## Screening results: net spin moments per atom for crystals of two elements

Using CP2K with LDA, we computed the net spin moments per atom for a set of 6 crystals of two elements, listed in the table that follows. All calculations start from structures relaxed earlier with PBE+D3(BJ). One column, the mean atomic mass, is simply worked out from the formula rather than calculated.

```
crystal,structure,net moment per atom (μB),mean atomic mass (u)
VCl2,C2/m,0.000,41
TiBr3,P-1,0.250,72
MnO2,Pnnm,1.000,29
VS2,P6_3/mmc,0.191,38
MnO2,rutile,1.000,29
MoBr3,P6_3/mcm,0.000,84
```

On the whole, the mean atomic mass and the net spin moment per atom run against each other: where the mean atomic mass is higher, the net spin moment per atom tends to be smaller. An exception to this trend shows up with TiBr3 and VCl2. Although TiBr3 has the higher mean atomic mass of the two (72 u against 41 u), its net spin moment per atom is larger, at 0.250 μB against 0.000 μB.